For 7 crystals that contain sulfur, the densities of states near the Fermi level given below were obtained from LDA calculations performed in VASP. Before these calculations, all structures were relaxed with PBE+D3(BJ). The mean atomic mass requires no calculation, since it is fixed by the chemical formula.

| crystal | structure | DOS within 0.2 eV of the Fermi level (states/eV per atom) | mean atomic mass (u) |
|---|---|---|---|
| PdS2 | CdI2 type | 0.3 | 56.8 |
| TiMo2Se3S3 | P3m1 | 0.2 | 63.7 |
| NbMoSe3S | P3m1 | 0.5 | 76.3 |
| Ta2WS6 | Cm | 0.5 | 82.0 |
| ReWS4 | Cm | 0.4 | 83.0 |
| TaMoSe2S2 | P3m1 | 0.4 | 83.2 |
| VMoTe3S | P3m1 | 0.6 | 93.6 |

With 0.6 states/eV per atom, VMoTe3S shows the highest density of states near the Fermi level of the crystals listed, whereas TiMo2Se3S3 shows the lowest density of states near the Fermi level, 0.2 states/eV per atom. In most cases, the density of states near the Fermi level is higher where the mean atomic mass is higher. ReWS4 and NbMoSe3S depart from this tendency. ReWS4 has the higher mean atomic mass (83.0 u against 76.3 u), yet its density of states near the Fermi level (0.4 states/eV per atom) is lower than that of NbMoSe3S (0.5 states/eV per atom). TaMoSe2S2 and Ta2WS6 do not follow the tendency either. The mean atomic mass of TaMoSe2S2 (83.2 u) is higher than that of Ta2WS6 (82.0 u), and the density of states near the Fermi level of TaMoSe2S2 (0.4 states/eV per atom) is nevertheless lower than that of Ta2WS6 (0.5 states/eV per atom). Not all of these crystals are necessarily accessible. Calculations of this kind do not decide the question, and some crystals exist only on paper.